### Work function and mean nearest-neighbour distance of films that contain germanium: calculated values

Calculations with PBEsol in the unnamed plane-wave code gave the work function and mean nearest-neighbour distance for 10 films that contain germanium, which are tabulated below.

| crystal | crystal structure | film | work function (eV) | mean nearest-neighbour distance (Å) |
|---|---|---|---|---|
| GeSn(100) | C2/m | 16.1 Å | 4.343 | 2.708 |
| PdPtGe2(100) | Pmn2_1 | 9.1 Å | 4.803 | 2.459 |
| Ni6Ge2P(10-10) | P-62m | 21.2 Å | 4.857 | 2.271 |
| Si2Ge3Pb(010) | Imm2 | 12.2 Å | 4.701 | 2.465 |
| ThRu2Ge2(100) | I4/mmm | 4.2 Å | 4.412 | 2.508 |
| IrRuSiGe(110) | P4mm | 6.2 Å | 4.943 | 2.469 |
| Hf2Ge3Pb(100) | – | 8 Å, Pb at the surface | 4.272 | 2.733 |
| HfCo4Ge6(001) | I-42m | 4.3 Å | 4.970 | 2.382 |
| Pd2SiGe(010) | Pmc2_1 | 12.3 Å | 4.374 | 2.435 |
| BaPdSiGe2(100) | I4mm | 9.0 Å | 3.721 | 2.650 |

The work function tended to fall as the mean nearest-neighbour distance rose. One deviation concerned IrRuSiGe(110) and Pd2SiGe(010). Although IrRuSiGe(110) had the larger mean nearest-neighbour distance, with 2.469 Å against 2.435 Å, its work function (4.943 eV) was larger than that of Pd2SiGe(010) (4.374 eV). The extremes of the mean nearest-neighbour distance were 2.733 Å for Hf2Ge3Pb(100) and 2.271 Å for Ni6Ge2P(10-10).